Here are 11 crystals of four elements, each with its formation energy and Debye temperature. The numbers come from calculations with PET-OMAD-S, run in UPET 0.3.1.

| crystal | structure | formation energy (eV/atom) | elastic Debye temperature (K) |
|---|---|---|---|
| Sc2AlGaSe6 | R3 | -1.1002 | 279.0 |
| In7Cu2Ag2Au | P2 | -0.0202 | 125.7 |
| K2AlInTe4 | I-42m | -0.7154 | 167.7 |
| ZrSi5Ge5C | Cm | 0.0495 | 339.4 |
| NbWSi2Ge2 | Cm | -0.3400 | 507.6 |
| Ti5V2C2N5 | R3m | -1.4991 | 860.2 |
| Al2In3Sb3P2 | Imm2 | -0.1507 | 237.0 |
| Zn2CdSe2S | Cm | -0.6673 | 252.0 |
| Zr2Ta2CN | P3m1 | -0.9157 | 369.0 |
| Hf2TiNbN4 | Pmn2_1 | -1.7470 | 545.7 |
| ZrHf3TiN5 | Imm2 | -1.9357 | 533.8 |

The formation energy spans a range from -1.9357 eV/atom for ZrHf3TiN5 to 0.0495 eV/atom for ZrSi5Ge5C. There is a clear tendency here. The Debye temperature is usually lower when the formation energy is higher. Compare ZrSi5Ge5C with K2AlInTe4. The formation energy is 0.0495 eV/atom for ZrSi5Ge5C and -0.7154 eV/atom for K2AlInTe4. The Debye temperature is 339.4 K for ZrSi5Ge5C and 167.7 K for K2AlInTe4. So ZrSi5Ge5C has the higher formation energy but the higher Debye temperature. Split the table in two. The 3 crystals that contain titanium average -1.7273 eV/atom in formation energy, and the remaining ones average -0.4825 eV/atom.